## Computed mean nearest-neighbour distance, ionisation energy and layer spacing for a set of sheets that contain molybdenum

Calculations with rVV10 in the unnamed plane-wave code supply the mean nearest-neighbour distance, ionisation energy and layer spacing of the 7 sheets that contain molybdenum shown below.

<table>
<tr><th>crystal</th><th>form</th><th>mean nearest-neighbour distance (Å)</th><th>ionisation energy (eV)</th><th>layer spacing (Å)</th></tr>
<tr><td>MoO3</td><td>3 layers</td><td>1.7771</td><td>8.6</td><td>7.082</td></tr>
<tr><td>MoTe2</td><td>3 layers</td><td>2.7643</td><td>4.9</td><td>7.120</td></tr>
<tr><td>MoS2</td><td>4 layers</td><td>2.4352</td><td>5.5</td><td>6.181</td></tr>
<tr><td>Mo5Te2Se8</td><td>2 layers</td><td>2.5901</td><td>5.1</td><td>6.721</td></tr>
<tr><td>MoSe2</td><td>3 layers</td><td>2.5686</td><td>5.2</td><td>6.574</td></tr>
<tr><td>WMoTe4</td><td>2 layers</td><td>2.7647</td><td>4.9</td><td>7.125</td></tr>
<tr><td>MoTeSe</td><td>3 layers</td><td>2.6327</td><td>5.0</td><td>7.008</td></tr>
</table>

Taken as a whole, the table shows a lower ionisation energy for crystals whose mean nearest-neighbour distance is larger.